The table lists the formation energy, elastic constant C12, shear modulus and Poisson's ratio of 10 crystals that contain selenium, calculated with PET-OMat-S in UPET.

```
crystal             formation energy (eV/atom)  C12 (GPa)  shear modulus (GPa)  Poisson's ratio
Y4Se3 (R-3m)                           -1.5229       31.4                31.62           0.2916
ZnCd3Te2Se2 (P3m1)                     -0.5341       31.9                15.93           0.3262
MgSe (rock salt)                       -1.2335       35.5                42.01           0.2271
Mg3Zn2CdSe6 (P3m1)                     -0.9515       37.0                18.14           0.3298
ZnCd5Se4S2 (P3m1)                      -0.6323       39.0                17.33           0.3406
Mg3Ag2Se4 (P-43m)                      -0.8080       41.5                11.66           0.3859
Zn4Hg2SeS5 (P3m1)                      -0.5479       42.8                22.44           0.3295
CrCdSe2 (R3m)                          -0.3561       44.0                 6.92           0.4314
In2CdSe4 (spinel)                      -0.5430       45.8                14.24           0.3716
GeSnTeSe (P4/mmm)                      -0.1785       51.2                24.67           0.2714
```

In most of the table, where the formation energy is higher, the elastic constant C12 is higher as well. The tendency does not hold for ZnCd3Te2Se2 and Mg3Ag2Se4. The formation energy of ZnCd3Te2Se2, -0.5341 eV/atom, is higher than that of Mg3Ag2Se4, -0.8080 eV/atom, but its elastic constant C12, 31.9 GPa, is lower than the 41.5 GPa of Mg3Ag2Se4. Such calculations leave open whether all these crystals can be made. Several of them exist only on paper.